Using VASP and PBE+D3(BJ), I worked out the outward shift of the neighbours and maximum shift of a host atom of 7 point defects in crystals that contain sulfur. The results are gathered in the table.

```json
[
  {"crystal": "Mo2Se3S", "crystal structure": "P3m1", "defect": "S-on-Mo antisite (next to 3 S and 3 Se), −1% biaxial strain in the (0001) plane, cell of 24 atoms", "mean outward shift of neighbours (Å)": 0.083, "max. shift of a host atom (Å)": 0.13},
  {"crystal": "ZrSeS", "crystal structure": "P-6m2", "defect": "Se-on-S antisite, cell of 24 atoms", "mean outward shift of neighbours (Å)": 0.085, "max. shift of a host atom (Å)": 0.23},
  {"crystal": "VMoS4", "crystal structure": "P-6m2", "defect": "V vacancy, cell of 23 atoms", "mean outward shift of neighbours (Å)": 0.074, "max. shift of a host atom (Å)": 0.09},
  {"crystal": "Hf3TiS8", "crystal structure": "P2/m", "defect": "S vacancy (site 1 of 4), cell of 23 atoms", "mean outward shift of neighbours (Å)": 0.094, "max. shift of a host atom (Å)": 0.13},
  {"crystal": "HfSeS", "crystal structure": "Pm", "defect": "Se vacancy (site 4 of 4), cell of 23 atoms", "mean outward shift of neighbours (Å)": 0.039, "max. shift of a host atom (Å)": 0.05},
  {"crystal": "TaW3Se4S4", "crystal structure": "P3m1", "defect": "Ta-on-W antisite (next to 6 Se), cell of 36 atoms", "mean outward shift of neighbours (Å)": 0.029, "max. shift of a host atom (Å)": 0.03},
  {"crystal": "VWMo2S8", "crystal structure": "Pmm2", "defect": "V-on-Mo antisite (site 2 of 2), cell of 24 atoms", "mean outward shift of neighbours (Å)": -0.051, "max. shift of a host atom (Å)": 0.05}
]
```

- The outward shifts of the neighbours range from -0.051 Å for the V-on-Mo antisite in VWMo2S8 up to 0.094 Å for the S vacancy in Hf3TiS8.
- I see a general tendency for the outward shift of the neighbours to be larger when the maximum shift of a host atom is larger. It is a tendency, not a law.
- The Se-on-S antisite in ZrSeS and the S vacancy in Hf3TiS8 break the pattern. With 0.23 Å, the Se-on-S antisite in ZrSeS has the larger maximum shift of a host atom (against 0.13 Å for the S vacancy in Hf3TiS8), while its outward shift of the neighbours of 0.085 Å is smaller than the 0.094 Å of the S vacancy in Hf3TiS8.